## Calculated band gap, elastic constant C44 and elastic constant C12 for crystals that contain chlorine

Let us work through a set of 9 crystals that contain chlorine. Their band gap, elastic constant C44 and elastic constant C12 were calculated with VASP at the PBEsol level and are listed below.

```
crystal              band gap (eV)  C44 (GPa)  C12 (GPa)
LiCl (wurtzite)              5.850          8         22
Ca3PCl3 (Pm-3m)              1.657         21         14
SrCl2 (fluorite)             5.229         10         21
BaSrSbCl (P4/mmm)            0.000         10         30
TlCl (CsCl type)             1.796         11         22
KPb2PCl2 (P-6m2)             0.254         19         27
Cu3AgCl4 (P-43m)             0.420          6         53
MgZr2As3Cl (P4/mmm)          0.000         28         91
Cs2AlInCl6 (Fm-3m)           2.650          5         11
```

As a rule, a larger band gap tends to come with a lower elastic constant C12 in this table, though not in every case. Compare LiCl and Ca3PCl3. LiCl has the larger band gap, 5.850 eV against 1.657 eV. But its elastic constant C12, 22 GPa, is higher than the 14 GPa of Ca3PCl3. Measured band gaps are usually larger than those calculated with PBEsol.